We begin with a table of 15 single layers. It shows the band gap and ionisation energy of each crystal, calculated in Quantum ESPRESSO with LDA. Before these calculations were made, the structures were relaxed with PBEsol.

```
crystal	band gap (eV)	ionisation energy (eV)
ZnPbCl6	1.687	8.12
ZnGeCl6	2.533	7.84
WMoO4	1.167	6.86
Hf2TiS6	0.465	6.27
HfPtS4	1.204	6.25
GeSnSe2S2	0.333	6.22
ZrS3	0.946	6.11
ZrHfSe4	0.303	5.69
InTe	1.572	5.67
WMoSe4	1.539	5.48
HfPtSe4	0.582	5.37
W2MoTe6	1.173	5.02
GeS	1.217	4.76
SnS	1.230	4.65
PbS	1.506	4.64
```

The band gap ranges from 0.303 eV for ZrHfSe4 to 2.533 eV for ZnGeCl6. If we compare ionisation energy and band gap, no consistent pattern emerges in this set. It is useful to divide the table into two groups. For the 4 crystals that contain hafnium, the mean band gap is 0.638 eV. For the other crystals it is 1.355 eV.